Films that contain selenium and their surface energy and mean nearest-neighbour distance

The following table holds calculated surface energy and mean nearest-neighbour distance for 15 films that contain selenium. UPET was used with PET-OMat-S for all of them.

```
crystal            crystal structure    film  surface energy (J/m²)  mean nearest-neighbour distance (Å)
TaNbSe8(110)                    P422  12.5 Å                    0.0                                 2.53
SnPb2Te2Se(100)                 Imm2   4.4 Å                    0.2                                 2.91
CdSe2(001)                      Pa-3  13.5 Å                    0.2                                 2.52
Cd2HgSeS2(11-20)                P3m1   4.3 Å                    0.2                                 2.51
Cd3TeSe2(11-20)                 P3m1   9.0 Å                    0.2                                 2.67
ZnBe3Se2S2(11-20)                R3m   3.6 Å                    0.2                                 2.10
CdSe(10-10)                 wurtzite  11.4 Å                    0.2                                 2.63
In2SeS2(100)                      C2   4.9 Å                    0.2                                 2.61
MgCd3Se2S2(010)                   Cm   4.2 Å                    0.3                                 2.48
MnZnSe2(11-20)                  P3m1   4.0 Å                    0.3                                 2.43
Ge4Se5S3(100)                     C2  15.3 Å                    0.3                                 2.31
Na2Se(110)              antifluorite   4.8 Å                    0.3                                 2.86
TiSe(10-10)                NiAs type   5.8 Å                    0.4                                 2.57
NiTeSe(11-20)                   P3m1   9.3 Å                    0.6                                 2.40
PtTeSe(11-20)                   P3m1   7.9 Å                    0.8                                 2.55
```

SnPb2Te2Se(100) has the largest mean nearest-neighbour distance, with 2.91 Å. ZnBe3Se2S2(11-20) has the smallest, with 2.10 Å. The mean nearest-neighbour distance does not tell us much about the surface energy here. A similar mean nearest-neighbour distance does not mean a similar surface energy. TaNbSe8(110) and PtTeSe(11-20) show this. Their mean nearest-neighbour distances are 2.53 Å and 2.55 Å, their surface energies 0.0 J/m² and 0.8 J/m².